For 15 crystals of space group Cm, I computed the longitudinal speed of sound and maximum zone-centre phonon frequency without LO shift with the unnamed code at the PBEsol level, and the results are collected in the following table.

```
crystal      longitudinal speed of sound (km/s)  max. phonon at Γ, no LO shift (cm⁻¹)
Sc3AlBN5                                   8.94                                1128.5
Al7AsP6                                    7.50                                 436.6
NbW2CN2                                    7.31                                 675.9
Nb2As3P                                    6.23                                 348.2
ZnCu2SiSeS3                                5.46                                 483.6
Ga3SbAsP                                   4.86                                 349.5
ZnAlCuSe3                                  4.64                                 373.5
AlInBSb3                                   4.36                                 536.9
In4SbP3                                    4.35                                 319.4
Al2Ga3InSb6                                4.11                                 311.6
Ga2In2Sb3As                                3.87                                 229.0
ZnSnTe2                                    3.31                                 147.9
CdAu2PbTeS3                                3.09                                 284.0
Li2GeSe3                                   2.86                                 467.3
In4I2BrCl                                  2.47                                 114.7
```

Crystals with a higher maximum zone-centre phonon frequency without LO shift mostly have a higher longitudinal speed of sound as well. Li2GeSe3 does not fit this tendency: its maximum zone-centre phonon frequency without LO shift is higher than that of In4SbP3 (467.3 cm⁻¹ against 319.4 cm⁻¹), yet its longitudinal speed of sound is lower (2.86 km/s against 4.35 km/s).